Calculated band gaps of crystals of three elements

Using Elk at the WC level, we have calculated the band gaps of 9 crystals of three elements. The results are collected in the table below. The geometries used here were obtained from earlier relaxations with PBEsol. Unlike the other columns, the mean atomic mass is determined by the formula and not by calculation.

<table>
<tr><th>crystal</th><th>structure</th><th>band gap (eV)</th><th>mean atomic mass (u)</th></tr>
<tr><td>CaNiH3</td><td>cubic perovskite</td><td>0.00</td><td>20.36</td></tr>
<tr><td>NaNbO3</td><td>P4/mbm</td><td>1.67</td><td>32.78</td></tr>
<tr><td>LiZnP</td><td>half-Heusler</td><td>1.15</td><td>34.43</td></tr>
<tr><td>ZrTiC2</td><td>P4/mmm</td><td>0.00</td><td>40.78</td></tr>
<tr><td>ZrSnO3</td><td>cubic perovskite</td><td>1.69</td><td>51.59</td></tr>
<tr><td>GaInN2</td><td>P4/mmm</td><td>0.00</td><td>53.14</td></tr>
<tr><td>TiPdGe</td><td>half-Heusler</td><td>0.70</td><td>75.64</td></tr>
<tr><td>TaCu3Se4</td><td>P-43m</td><td>1.55</td><td>85.93</td></tr>
<tr><td>Ni2AgSn</td><td>Heusler</td><td>0.00</td><td>85.99</td></tr>
</table>

The mean atomic mass of TaCu3Se4 (85.93 u) is very close to that of Ni2AgSn (85.99 u), whereas their band gaps are distinctly different, at 1.55 eV and 0.00 eV respectively. Within this set, the band gap shows no evident dependence on the mean atomic mass.